# Crystals that contain silver: Debye temperature, minimum optical phonon frequency and longitudinal speed of sound

For 7 crystals that contain silver, Debye temperature, minimum optical phonon frequency and longitudinal speed of sound were computed with PET-MAD-S 1.6, using UPET, and are collected below.

```
crystal	structure	elastic Debye temperature (K)	min. optical phonon at Γ (cm⁻¹)	longitudinal speed of sound (km/s)
InAgCl2	R-3m	114.87	38.8	2.88
Ag2SnSeS2	Cmc2_1	151.88	17.9	3.36
Ag2Pt3	C2/m	207.93	79.3	3.52
Ag3Pd3Sn2	R3m	183.72	45.4	3.65
SrAgHSe	P4/nmm	254.30	34.1	3.75
Ca2AgSb	Heusler	237.67	65.6	3.82
KAgSnF6	F-43m	200.69	-77.3	3.85
```

The highest Debye temperature in the table belongs to SrAgHSe (254.30 K), the lowest Debye temperature to InAgCl2 (114.87 K). As a rule, though with exceptions, the Debye temperature is higher in crystals whose longitudinal speed of sound is higher. An exception is KAgSnF6 against SrAgHSe. Its longitudinal speed of sound is higher (3.85 km/s against 3.75 km/s), yet its Debye temperature is lower (200.69 K against 254.30 K).

Imaginary frequencies are written as negative numbers in the phonon table. Any one of them shows that the structure is unstable in this form.